# Table of surface energy, work function and density of states near the Fermi level for films with (001) faces

The table lists surface energy, work function and density of states near the Fermi level for 10 films with (001) faces, calculated with LDA in Quantum ESPRESSO.

```
crystal       crystal structure    film  surface energy (J/m²)  work function (eV)  DOS within 0.2 eV of the Fermi level (states/eV per atom)
TiB(001)                   Pnma   6.7 Å                    3.6                3.89                                                       0.81
VNi2(001)                  Immm   3.7 Å                    3.4                5.36                                                       1.99
TiSi(001)                  Pnma  12.3 Å                    2.9                4.31                                                       0.77
WSiGe(001)                 Cmcm  11.5 Å                    2.3                4.62                                                       0.61
Al2CoRu(001)               P2_1   4.7 Å                    2.2                4.54                                                       1.14
HfC(001)              rock salt   9.2 Å                    2.1                4.24                                                       0.16
PdSi(001)                  Pnma   9.1 Å                    1.9                4.89                                                       0.47
VO2(001)                 rutile   8.2 Å                    1.5                4.99                                                       0.51
Ni3Sn4(001)                C2/m   9.9 Å                    1.2                4.57                                                       0.55
Ba2IrO4(001)             I4/mmm   6.5 Å                    0.6                2.36                                                       0.49
```

In general, where the density of states near the Fermi level is higher, the surface energy is higher too. The tendency does not hold for Ni3Sn4(001) compared with HfC(001). Although the density of states near the Fermi level of Ni3Sn4(001) is higher (0.55 states/eV per atom against 0.16 states/eV per atom), its surface energy, 1.2 J/m², is lower than the 2.1 J/m² of HfC(001). Of all entries, TiB(001) has the highest surface energy, 3.6 J/m², and Ba2IrO4(001) the lowest, 0.6 J/m².